For 6 crystals of space group Ama2 that contain antimony, the lattice parameter b and volume per atom given below were obtained from r2SCAN calculations carried out in VASP 6.6.1. The mean atomic mass listed in the table is obtained from the formula and does not depend on the calculations.

| crystal | mean atomic mass (u) | b (Å) | volume per atom (Å³) |
|---|---|---|---|
| AlGaInBiSb4 | 113 | 9.081 | 34.16 |
| Zn2SnPbSb2As2 | 106 | 8.687 | 29.01 |
| MgGeSbAs | 73 | 8.669 | 28.15 |
| Al2Ga2SbAs2P | 62 | 8.126 | 23.63 |
| TaNb2Sb | 122 | 7.470 | 18.37 |
| Ta2NbSb | 144 | 7.456 | 18.36 |

Among these crystals, AlGaInBiSb4 has the largest lattice parameter b (9.081 Å) and Ta2NbSb the smallest lattice parameter b (7.456 Å). The order of the crystals by lattice parameter b and by volume per atom is identical, without exception.